### Calculated ionisation energy, electron affinity and band gap of films that contain selenium

I run HSE06@PBE calculations in GPAW for 12 films that contain selenium, and the table shows the resulting ionisation energy, electron affinity and band gap. The geometries are those relaxed with PBEsol, a separate step with another method.

| crystal | crystal structure | film | ionisation energy (eV) | electron affinity (eV) | band gap (eV) |
|---|---|---|---|---|---|
| CaSe(001) | rock salt | 11.8 Å | 5.364 | 2.104 | 3.3 |
| Si7Se2O12(0001) | – | 13 Å, Se at the surface | 7.173 | 3.550 | 3.6 |
| GeSe(11-20) | R3m | 21.5 Å | 4.757 | 4.099 | 0.7 |
| GeSn2Te2Se(11-20) | P3m1 | 6.4 Å | 4.634 | 4.008 | 0.6 |
| Bi2SeO2(101) | I4/mmm | 3.7 Å | 5.607 | 3.173 | 2.4 |
| AlInSe3(11-20) | R3c | 6.6 Å | 6.213 | 4.670 | 1.5 |
| Ga2Se3(010) | Cc | 5.8 Å | 6.096 | 3.842 | 2.3 |
| PbSe(001) | rock salt | 18.3 Å | 4.630 | 3.593 | 1.0 |
| Mg3TeSeS(11-20) | P3m1 | 6.4 Å | 6.127 | 2.981 | 3.1 |
| AlAgSe2(110) | I-42d | 4.2 Å | 6.803 | 3.304 | 3.5 |
| La2SeO2(11-20) | P-3m1 | 6.1 Å | 4.545 | 1.499 | 3.0 |
| ZnCd3Se4(11-20) | P3m1 | 8.4 Å | 6.429 | 3.925 | 2.5 |

La2SeO2(11-20) has the smallest electron affinity, 1.499 eV, and AlInSe3(11-20) the largest, 4.670 eV. Crystals with a larger electron affinity mostly have a smaller band gap, though not without exception. Si7Se2O12(0001) and La2SeO2(11-20) go against this: Si7Se2O12(0001) has the larger electron affinity (3.550 eV against 1.499 eV), yet its band gap is larger, 3.6 eV against 3.0 eV. One more counterexample involves GeSn2Te2Se(11-20) and AlInSe3(11-20). For GeSn2Te2Se(11-20) the electron affinity is 4.008 eV, and for AlInSe3(11-20) it is 4.670 eV, so AlInSe3(11-20) has the larger electron affinity, but the band gap of AlInSe3(11-20) (1.5 eV) is larger than that of GeSn2Te2Se(11-20) (0.6 eV).